The table below lists the minimum direct gap and lattice parameter c of 12 crystals of space group Pnma that contain oxygen, which we calculate with PBE in SIESTA. The column for mean atomic mass comes from the formula alone and not from the calculations.

\begin{tabular}{lrrr}
\hline
crystal & minimum direct gap (eV) & mean atomic mass (u) & c (Å) \\
\hline
YAlO3 & 5.666 & 32.8 & 5.2320 \\
LaInO3 & 2.712 & 60.3 & 5.7969 \\
LiNbO3 & 2.102 & 29.6 & 4.7397 \\
YCoO3 & 0.252 & 39.2 & 5.1593 \\
YScO3 & 4.450 & 36.4 & 5.4672 \\
ScGaO3 & 3.849 & 32.5 & 5.0781 \\
KClO3 & 5.168 & 24.5 & 4.7632 \\
CdSeO3 & 3.143 & 47.9 & 5.4474 \\
SrSnO3 & 1.623 & 50.9 & 5.8091 \\
SrZrO3 & 3.630 & 45.4 & 5.8433 \\
LiTaO3 & 2.521 & 47.2 & 4.7387 \\
AlHO2 & 5.750 & 15.0 & 4.3929 \\
\hline
\end{tabular}

SrZrO3 has the largest lattice parameter c in the table, 5.8433 Å, and AlHO2 has the smallest, 4.3929 Å. Crystals with a larger lattice parameter c tend to have a higher mean atomic mass as well, though the relation is not strict. An exception is YAlO3: its lattice parameter c of 5.2320 Å is larger than that of LiTaO3 (4.7387 Å), while its mean atomic mass of 32.8 u is lower than that of LiTaO3 (47.2 u). Although KClO3 and LiTaO3 share almost the same lattice parameter c (4.7632 Å and 4.7387 Å), their mean atomic mass is clearly different, 24.5 u and 47.2 u.